**Maximum zone-centre phonon frequency without LO shift and Poisson's ratio of crystals that contain tin**

For 8 crystals that contain tin, the maximum zone-centre phonon frequency without LO shift and Poisson's ratio were calculated with GFN1-xTB using tblite 0.8.0. The results are given in the table. Mean atomic masses were computed from the formula of each crystal and are not results of the calculations.

```
crystal	structure	max. phonon at Γ, no LO shift (cm⁻¹)	Poisson's ratio	mean atomic mass (u)
GeSn	zinc blende	228.81	0.3454	95.7
Ge3Sn2	Cm	263.62	0.3291	91.1
Ge7Sn3	R3m	243.77	0.3530	86.5
Si3Ge4Sn3	Cm	360.75	0.3195	73.1
Si7Ge4Sn3	Cm	467.21	0.3060	60.2
Si7Sn3	R3m	458.99	0.3006	55.3
Si8GeSn	R3m	466.03	0.2929	41.6
Si7SnC8	P3m1	870.24	0.2413	25.7
```

Ge7Sn3 has the highest Poisson's ratio of all entries, 0.3530, while Si7SnC8 has the lowest Poisson's ratio, 0.2413. The Poisson's ratio tends to increase with the mean atomic mass: crystals whose mean atomic mass is higher mostly have a higher Poisson's ratio. Compared with Ge7Sn3, GeSn has a higher mean atomic mass (95.7 u against 86.5 u) and nevertheless a lower Poisson's ratio (0.3454 against 0.3530).